## Electron affinity and minimum direct gap calculated for films that contain oxygen

We consider 9 films that contain oxygen. Their electron affinity and minimum direct gap were calculated at the PBE0@PBE level with GPAW 26.7.0 and are listed in the table. The geometries were taken from a preceding relaxation with PBE.

```
crystal          crystal structure                   film  electron affinity (eV)  minimum direct gap (eV)
GeO2(0001)                  P3_221                  5.8 Å                   5.436                      4.6
SnSiO4(010)                   Cmmm                  9.8 Å                   5.110                      3.7
Zn3SO2(110)                 Cmc2_1                 15.5 Å                   4.252                      3.7
AlGaO3(11-20)                  R-3                  7.4 Å                   4.104                      4.7
NaAuO2(100)                   C2/m                  8.9 Å                   3.832                      3.8
MgZnO2(100)                 Pmn2_1                  6.6 Å                   2.988                      4.7
Mg2SO(110)                  P4/mmm                  9.7 Å                   1.807                      5.2
LaLu2YO6(11-20)                  –  8 Å, Y at the surface                   1.203                      5.2
LaLuO3(11-20)                 P3m1                  5.6 Å                   0.965                      5.2
```

Of all entries, GeO2(0001) shows the largest electron affinity and LaLuO3(11-20) the smallest, at 5.436 eV and 0.965 eV respectively. The electron affinity and the minimum direct gap broadly move in opposite directions: a larger electron affinity usually goes with a smaller minimum direct gap. Compared with Zn3SO2(110), GeO2(0001) has a larger electron affinity (5.436 eV versus 4.252 eV) but a minimum direct gap that is larger (4.6 eV versus 3.7 eV), contrary to the general tendency.